### Gap between filled and empty levels and maximum shift of a host atom for point defects in crystals that contain hydrogen

The table lists gap between filled and empty levels and maximum shift of a host atom for 15 point defects in crystals that contain hydrogen. I calculated all values with r2SCAN in VASP.

```json
[
  {"crystal": "SrAlGeH", "crystal structure": "P3m1", "defect": "Sr vacancy, cell of 35 atoms", "gap between filled and empty levels (eV)": 0.000, "max. shift of a host atom (Å)": 0.14},
  {"crystal": "MgH2", "crystal structure": "Pbcn", "defect": "H vacancy, cell of 23 atoms", "gap between filled and empty levels (eV)": 0.784, "max. shift of a host atom (Å)": 0.05},
  {"crystal": "LaYH6O6", "crystal structure": "P-6", "defect": "Li interstitial, cell of 29 atoms", "gap between filled and empty levels (eV)": 0.659, "max. shift of a host atom (Å)": 1.24},
  {"crystal": "NaLiSiH6", "crystal structure": "F-43m", "defect": "O interstitial, cell of 37 atoms", "gap between filled and empty levels (eV)": 2.489, "max. shift of a host atom (Å)": 1.43},
  {"crystal": "NaHO", "crystal structure": "P2_1/m", "defect": "H vacancy, cell of 23 atoms", "gap between filled and empty levels (eV)": 1.352, "max. shift of a host atom (Å)": 0.39},
  {"crystal": "ZnH8Br2N4", "crystal structure": "C2/m", "defect": "N-on-Br antisite, cell of 30 atoms", "gap between filled and empty levels (eV)": 1.998, "max. shift of a host atom (Å)": 0.91},
  {"crystal": "CsCaH3", "crystal structure": "cubic perovskite", "defect": "Li interstitial, cell of 41 atoms", "gap between filled and empty levels (eV)": 0.000, "max. shift of a host atom (Å)": 0.38},
  {"crystal": "CaMg3H8", "crystal structure": "Immm", "defect": "Mg vacancy (site 1 of 2), cell of 23 atoms", "gap between filled and empty levels (eV)": 0.830, "max. shift of a host atom (Å)": 0.88},
  {"crystal": "YH2Cl", "crystal structure": "P6/mmm", "defect": "Y interstitial, cell of 33 atoms", "gap between filled and empty levels (eV)": 0.000, "max. shift of a host atom (Å)": 0.54},
  {"crystal": "KH2N", "crystal structure": "P2_1/m", "defect": "H vacancy, cell of 31 atoms", "gap between filled and empty levels (eV)": 1.432, "max. shift of a host atom (Å)": 0.83},
  {"crystal": "NaHS", "crystal structure": "P2_1/m", "defect": "Na vacancy, cell of 35 atoms", "gap between filled and empty levels (eV)": 0.000, "max. shift of a host atom (Å)": 0.54},
  {"crystal": "KH", "crystal structure": "rock salt", "defect": "K vacancy, cell of 31 atoms", "gap between filled and empty levels (eV)": 0.000, "max. shift of a host atom (Å)": 0.19},
  {"crystal": "LiHS", "crystal structure": "Pmc2_1", "defect": "S vacancy (site 2 of 2), cell of 23 atoms", "gap between filled and empty levels (eV)": 4.165, "max. shift of a host atom (Å)": 1.47},
  {"crystal": "CaH2CClO3", "crystal structure": "C2/m", "defect": "C interstitial, cell of 33 atoms", "gap between filled and empty levels (eV)": 2.081, "max. shift of a host atom (Å)": 0.80},
  {"crystal": "NaHF2", "crystal structure": "I4/mcm", "defect": "H interstitial, cell of 33 atoms", "gap between filled and empty levels (eV)": 0.000, "max. shift of a host atom (Å)": 0.35}
]
```

A larger maximum shift of a host atom tends to go with a larger gap between filled and empty levels, though not in every case. Compare the Y interstitial in YH2Cl and the H vacancy in MgH2. The maximum shift of a host atom of the Y interstitial in YH2Cl is larger (0.54 Å against 0.05 Å), but its gap between filled and empty levels, 0.000 eV, is smaller than that of the H vacancy in MgH2, 0.784 eV.